Below are 14 crystals that contain oxygen. For each one, the table shows the volume per atom and band gap that come out of our PBEsol calculations in CP2K 2026.2.

\begin{tabular}{lrr}
\hline
crystal & volume per atom (Å³) & band gap (eV) \\
\hline
TaO (rock salt) & 10.87 & 0.00 \\
La3TiAl2O9 (Cmmm) & 11.30 & 0.00 \\
Zn4SiSnO8 (F-43m) & 10.83 & 1.17 \\
LuBi2IO4 (P4/mmm) & 18.29 & 1.27 \\
YNbO4 (P-4m2) & 11.33 & 1.58 \\
YV2InO8 (I-4) & 11.38 & 1.93 \\
ZrHf2Pb3O9 (Cmmm) & 14.01 & 2.32 \\
LaVO4 (I4\_1/amd) & 15.11 & 2.98 \\
Sr2ZrO4 (I4/mmm) & 15.42 & 3.17 \\
HfTiO4 (P2\_1/m) & 18.13 & 3.52 \\
LaYTaNbO8 (C2) & 12.87 & 3.57 \\
Ti2GeO6 (C222) & 18.90 & 3.68 \\
HfTiSn2O8 (P3m1) & 28.32 & 3.69 \\
SrHfO3 (Cmcm) & 13.48 & 3.96 \\
\hline
\end{tabular}

Of all these crystals, Zn4SiSnO8 shows the smallest volume per atom at 10.83 Å³, while HfTiSn2O8 reaches 28.32 Å³, the largest volume per atom here. Volume per atom and band gap tend to move together here: a larger volume per atom usually comes with a larger band gap. Take LuBi2IO4 and LaYTaNbO8. The volume per atom of LuBi2IO4 is larger, 18.29 Å³ against 12.87 Å³, but its band gap, 1.27 eV, is smaller than that of LaYTaNbO8, 3.57 eV. Now look at HfTiO4 and SrHfO3, which give another exception. The volume per atom of HfTiO4 is larger (18.13 Å³ versus 13.48 Å³), but its band gap comes out smaller than that of SrHfO3 (3.52 eV versus 3.96 eV). We get a mean volume per atom of 19.16 Å³ for the 4 crystals that contain titanium and 13.36 Å³ for all the others.